Here are 12 crystals that contain sodium, each with its effective electron mass and mean nearest-neighbour distance as calculated with PW91 in SIESTA.

\begin{tabular}{lrrr}
\hline
crystal & structure & electron mass (mₑ) & mean nearest-neighbour distance (Å) \\
\hline
NaBiSe2 & R-3m & 0.2 & 3.0137 \\
NaBr & CsCl type & 0.3 & 3.2045 \\
KNaZn2F6 & Fm-3m & 0.5 & 2.2063 \\
Na4AgCl5 & Immm & 0.4 & 2.8146 \\
Na3ClO & Pm-3m & 0.4 & 2.4634 \\
NaI & rock salt & 0.3 & 3.2623 \\
NaLiS & half-Heusler & 0.3 & 2.7010 \\
Na2TaNbO6 & R3 & 0.6 & 2.0362 \\
NaF & CsCl type & 0.5 & 2.4690 \\
NaCl & CsCl type & 0.4 & 3.0147 \\
NaI & CsCl type & 0.2 & 3.4864 \\
Na2Se & antifluorite & 0.2 & 2.9725 \\
\hline
\end{tabular}

As a rule, a larger mean nearest-neighbour distance comes with a smaller effective electron mass here, with some exceptions. The tendency does not hold for NaBr and Na2Se. With 3.2045 Å, NaBr has a larger mean nearest-neighbour distance than Na2Se (2.9725 Å), while its effective electron mass, 0.3 mₑ, is larger than that of Na2Se (0.2 mₑ).